This memo covers 7 crystals that contain cadmium. For each one the table gives Poisson's ratio, volume per atom and bulk modulus, as calculated with PBEsol in VASP 6.6.1.

```
crystal       structure  Poisson's ratio  volume per atom (Å³)  bulk modulus (GPa)
CdTe             P3_121             0.34                 30.36               47.18
ZnCd3Te3S          Amm2             0.35                 30.11               45.09
Na2SrCdSb2       Pmc2_1             0.29                 28.77               31.83
Mg2Cd2SeS3         Amm2             0.36                 24.45               56.95
Mg2ZnCdTeSO2         Pm             0.37                 18.52               40.65
CdCu2Pb         Heusler             0.50                 17.69               81.26
CdO            P4_2/mnm             0.43                 17.03               91.49
```

The highest bulk modulus in the table belongs to CdO, at 91.49 GPa, and the lowest to Na2SrCdSb2, at 31.83 GPa. In most cases a higher bulk modulus goes along with a higher Poisson's ratio. CdTe goes against this: its bulk modulus is higher than that of Mg2ZnCdTeSO2 (47.18 GPa against 40.65 GPa), yet its Poisson's ratio is lower (0.34 against 0.37). The 3 crystals that contain tellurium have a mean bulk modulus of 44.31 GPa, against 65.38 GPa for the rest.